Point defects in crystals that contain hafnium: outward shift of the neighbours and maximum shift of a host atom

Below are outward shift of the neighbours and maximum shift of a host atom of 12 point defects in crystals that contain hafnium. All values come from PET-OMat-S calculations in UPET 0.3.1.

| crystal | crystal structure | defect | mean outward shift of neighbours (Å) | max. shift of a host atom (Å) |
|---|---|---|---|---|
| HfTa2C3 | P-3m1 | Ta vacancy (site 2 of 3), cell of 47 atoms | 0.0 | 0.07 |
| Zr3HfO8 | Amm2 | O vacancy (site 4 of 6), cell of 23 atoms | 0.0 | 0.11 |
| SrHfSb2Te2 | P4mm | Te-on-Sb antisite, cell of 24 atoms | 0.0 | 0.04 |
| HfSnO4 | Cmmm | Sn-on-Hf antisite, cell of 24 atoms | 0.0 | 0.01 |
| ZrHf2S6 | – | S vacancy (next to 3 Hf), sheet, cell of 26 atoms | 0.3 | 0.32 |
| HfCo2 | cubic Laves | Hf-on-Co antisite, cell of 24 atoms | 0.1 | 0.11 |
| Y3Hf3CoHg2 | Amm2 | Y-on-Hf antisite (next to 2 Co), cell of 27 atoms | 0.1 | 0.16 |
| HfO2 | P2_1/c | Hf vacancy, cell of 23 atoms | 0.2 | 0.38 |
| ZrHf3N4 | P4/mmm | N vacancy (next to 5 Hf and 1 Zr), cell of 31 atoms | 0.0 | 0.04 |
| Hf4TiN5 | C2/m | Hf vacancy (site 2 of 2), cell of 29 atoms | 0.1 | 0.13 |
| Hf2S | P6_3/mmc | Hf vacancy, cell of 23 atoms | 0.0 | 0.06 |
| HfRe2 | P6_3/mmc | Re-on-Hf antisite, cell of 36 atoms | 0.0 | 0.09 |

- The maximum shift of a host atom is largest for the Hf vacancy in HfO2, at 0.38 Å, and smallest for the Sn-on-Hf antisite in HfSnO4, at 0.01 Å.
- Crystals with a larger outward shift of the neighbours mostly have a larger maximum shift of a host atom.
- The S vacancy in ZrHf2S6 departs from this. Its outward shift of the neighbours is larger than that of the Hf vacancy in HfO2 (0.3 Å against 0.2 Å), yet its maximum shift of a host atom is smaller (0.32 Å against 0.38 Å).